The following table contains calculated values of the band gap, lattice parameter a and formation energy for 9 crystals of space group Cmc2_1. The calculations were carried out in ABINIT with PBEsol.

| crystal | band gap (eV) | a (Å) | formation energy (eV/atom) |
|---|---|---|---|
| Si2N2O | 4.97 | 8.912 | -1.770 |
| NaSi2N3 | 4.25 | 9.487 | -1.181 |
| Na2SiO3 | 3.94 | 10.533 | -2.396 |
| Na2GeO3 | 3.08 | 10.861 | -1.816 |
| Ge2N2O | 2.79 | 9.345 | -0.648 |
| Ti2N2O | 2.14 | 10.005 | -1.918 |
| Cs2Se3 | 0.68 | 7.776 | -0.835 |
| Rb2Se3 | 0.63 | 7.608 | -0.789 |
| CsRbSe3 | 0.58 | 7.578 | -0.802 |

The highest formation energy in the table is found for Ge2N2O (-0.648 eV/atom), the lowest for Na2SiO3 (-2.396 eV/atom). For most entries, a higher formation energy is accompanied by a smaller lattice parameter a. An exception is found in Ge2N2O and Cs2Se3: Ge2N2O has the higher formation energy of the two (-0.648 eV/atom against -0.835 eV/atom), yet its lattice parameter a is larger than that of Cs2Se3 (9.345 Å against 7.776 Å).